For 6 crystals that contain oxygen, the table gives the band gap and effective electron mass. These values come from calculations with TPSS, carried out in VASP 6.6.1. The structures used here were not relaxed with the same method. They had been relaxed earlier with PBE. The mean atomic mass in the table is taken from the formula rather than from the calculations.

```json
[
  {"crystal": "TiO2 (P6_222)", "mean atomic mass (u)": 26.6, "band gap (eV)": 3.4, "electron mass (mₑ)": 1.2},
  {"crystal": "Ba2ZrSi2O8 (P4bm)", "mean atomic mass (u)": 42.3, "band gap (eV)": 4.7, "electron mass (mₑ)": 0.5},
  {"crystal": "NaLaZr2O6 (P4/mmm)", "mean atomic mass (u)": 44.0, "band gap (eV)": 3.3, "electron mass (mₑ)": 0.6},
  {"crystal": "KLaZr2O6 (Pmma)", "mean atomic mass (u)": 45.6, "band gap (eV)": 3.5, "electron mass (mₑ)": 0.7},
  {"crystal": "MgCdW2O8 (P2)", "mean atomic mass (u)": 52.7, "band gap (eV)": 3.1, "electron mass (mₑ)": 2.4},
  {"crystal": "TiSnPb2O6 (P4/mmm)", "mean atomic mass (u)": 67.7, "band gap (eV)": 2.3, "electron mass (mₑ)": 0.3}
]
```

There is an inverse tendency here: a larger band gap usually comes with a lower mean atomic mass. Ba2ZrSi2O8 does not fit this tendency: its band gap is larger than that of TiO2 (4.7 eV against 3.4 eV), yet its mean atomic mass is higher (42.3 u against 26.6 u).